**Calculated maximum atomic spin moment and gap between filled and empty levels for point defects in crystals that contain oxygen**

I ran r2SCAN calculations in VASP for 12 point defects in crystals that contain oxygen. The table gives their maximum atomic spin moment and gap between filled and empty levels. The geometries come from an earlier relaxation with PBE. That is not the method behind the values here.

<table>
<tr><th>crystal</th><th>crystal structure</th><th>defect</th><th>max. spin moment of an atom (μB)</th><th>gap between filled and empty levels (eV)</th></tr>
<tr><td>Li2NbBiO6</td><td>R-3</td><td>Sn-doped, cell of 40 atoms</td><td>0.09</td><td>0.000</td></tr>
<tr><td>NaLiCl2O8</td><td>Amm2</td><td>Se-doped, cell of 24 atoms</td><td>0.18</td><td>0.000</td></tr>
<tr><td>Mg2ZnO3</td><td>P-3m1</td><td>Zn vacancy, cell of 23 atoms</td><td>0.21</td><td>0.000</td></tr>
<tr><td>MgCdO2</td><td>P3m1</td><td>Cd vacancy, cell of 35 atoms</td><td>0.35</td><td>0.000</td></tr>
<tr><td>Y2Si2O7</td><td>C2/m</td><td>16.7% Ga</td><td>0.36</td><td>0.188</td></tr>
<tr><td>BeO</td><td>wurtzite</td><td>Be vacancy, +2.4% biaxial strain in the (0001) plane, cell of 35 atoms</td><td>0.37</td><td>0.000</td></tr>
<tr><td>ScInCu2O4</td><td>P2/m</td><td>O interstitial, cell of 33 atoms</td><td>0.42</td><td>0.706</td></tr>
<tr><td>Zr3HfO8</td><td>I-42m</td><td>Zr vacancy (site 2 of 2), cell of 23 atoms</td><td>0.65</td><td>0.236</td></tr>
<tr><td>HfO2</td><td>P4_2/nmc</td><td>Ta-doped, cell of 24 atoms</td><td>0.72</td><td>0.384</td></tr>
<tr><td>TaNbO5</td><td>P2_1/m</td><td>Ta vacancy, cell of 27 atoms</td><td>0.93</td><td>0.033</td></tr>
<tr><td>NaHO</td><td>P2_1/m</td><td>O interstitial, cell of 25 atoms</td><td>1.01</td><td>0.467</td></tr>
<tr><td>MgZnO2</td><td>R3m</td><td>Mn-doped, cell of 28 atoms</td><td>4.41</td><td>0.961</td></tr>
</table>

The largest maximum atomic spin moment belongs to Mn-doped MgZnO2, with 4.41 μB. The smallest belongs to Sn-doped Li2NbBiO6, with 0.09 μB. Crystals with a larger gap between filled and empty levels mostly have a larger maximum atomic spin moment as well. It is a tendency, not a strict rule. Compare the O interstitial in ScInCu2O4 with the Ta vacancy in TaNbO5. The O interstitial in ScInCu2O4 has the larger gap between filled and empty levels of the two, 0.706 eV against 0.033 eV. Its maximum atomic spin moment is still smaller, 0.42 μB against 0.93 μB.